Results for point defects in crystals that contain iridium: change in volume per atom and distance to the site's neighbours

For 16 point defects in crystals that contain iridium, the change in volume per atom and distance to the site's neighbours were computed at the PET-OMat-S level in UPET and are listed here.

```
crystal,crystal structure,defect,change in volume (%),mean distance to neighbours (Å)
Co3Ir2,P-6m2,8.33% Ni,-1.16,2.6014
Zr2AuIrSn2,R3m,"Fe-doped, cell of 24 atoms",-1.09,2.6669
LuIr,CsCl type,6.25% Sc,-0.63,2.8656
Ir4SiGe3,R3,"Al-doped, cell of 32 atoms",0.06,2.8309
PaIr3,P4/mmm,"Ag-doped, +2.4% biaxial strain in the (001) plane, cell of 32 atoms",0.07,2.9252
Ni3IrSi4,Pm,25% Al,0.15,2.5177
Co3IrRu,Cm,25% Cu,0.16,2.5881
Al6Cu3IrRu4,Amm2,8.33% Ga,0.22,2.7880
Sc3Ir2RuP3,Amm2,8.33% As,0.70,2.6461
Al6Co2Ni3Ir,I4/mmm,"Cu-doped, cell of 24 atoms",0.71,2.5284
Ba2CaIrO6,Fm-3m,"Sb-doped, cell of 40 atoms",0.92,2.0094
BaIr2P2,I4/mmm,10% As,0.94,2.5179
PdIr2,I4/mmm,"11.1% In, −0.8% biaxial strain in the (001) plane",1.21,2.7985
Cr3Fe3Ir2,P-6m2,"Pt-doped, cell of 24 atoms",1.79,2.6113
IrO2,P4_2/mnm,"Zr-doped, cell of 24 atoms",2.58,2.0752
Al4NiPt2Ir,Pmm2,12.5% Cd,3.83,2.9107
```

Al4NiPt2Ir with 12.5% Cd came out with the largest change in volume per atom, 3.83 %, while Co3Ir2 with 8.33% Ni had the smallest change in volume per atom, -1.16 %. Across the table, the change in volume per atom gave no clear indication of the distance to the site's neighbours.